Results for crystals that contain strontium: elastic constant C12, shear modulus, maximum zone-centre phonon frequency without LO shift and density

Below are the calculated elastic constant C12, shear modulus, maximum zone-centre phonon frequency without LO shift and density of 13 crystals that contain strontium. The calculations used PET-OMat-S+D3(BJ) as implemented in UPET 0.3.1.

| crystal | C12 (GPa) | shear modulus (GPa) | max. phonon at Γ, no LO shift (cm⁻¹) | density (g/cm³) |
|---|---|---|---|---|
| K5Sr2As3 (I4/mmm) | 15.7 | 11.79 | 156.4 | 2.843 |
| Cs2SrZnBr6 (I4/m) | 14.8 | 7.56 | 171.9 | 4.269 |
| Sr3AsCl3 (Pm-3m) | 8.1 | 22.57 | 182.2 | 3.330 |
| Sr3SbCl3 (Pm-3m) | 5.9 | 18.81 | 185.6 | 3.350 |
| Cs5SrCaP3 (I-4m2) | 20.0 | 11.06 | 212.4 | 3.909 |
| SrMgSe2 (R-3m) | 36.8 | 30.65 | 259.2 | 4.538 |
| BaSr2AsP (P4mm) | 10.5 | 4.26 | 260.6 | 3.464 |
| Sr3Se2S (P-6m2) | 30.0 | 27.42 | 265.9 | 4.304 |
| Sr6GeO8 (Fm-3m) | 49.3 | 56.11 | 472.4 | 4.770 |
| SrTiO3 (cubic perovskite) | 97.4 | 113.03 | 529.5 | 5.073 |
| SrGaGeH (P3m1) | 28.7 | 43.15 | 1157.1 | 5.128 |
| Sr2CaGa3Sn3H3 (R3) | 30.1 | 31.52 | 1241.8 | 5.212 |
| SrReH9 (P6_3/mmc) | 2.9 | 30.34 | 2144.9 | 4.831 |

- As a rule, though not without exceptions, the shear modulus is higher for crystals whose elastic constant C12 is higher.
- A departure from this pattern is seen for Cs5SrCaP3 and SrReH9. Their elastic constants C12 are 20.0 GPa and 2.9 GPa, so Cs5SrCaP3 has the higher elastic constant C12, but the shear moduli are 11.06 GPa and 30.34 GPa, so the shear modulus of Cs5SrCaP3 is lower.
- The same kind of deviation appears for Cs2SrZnBr6 and Sr3SbCl3. With 14.8 GPa, Cs2SrZnBr6 has the higher elastic constant C12 of the two (against 5.9 GPa for Sr3SbCl3), and yet its shear modulus of 7.56 GPa is lower than the value of 18.81 GPa for Sr3SbCl3.
- Among these crystals, SrTiO3 has the highest elastic constant C12, 97.4 GPa, and SrReH9 has the lowest, 2.9 GPa.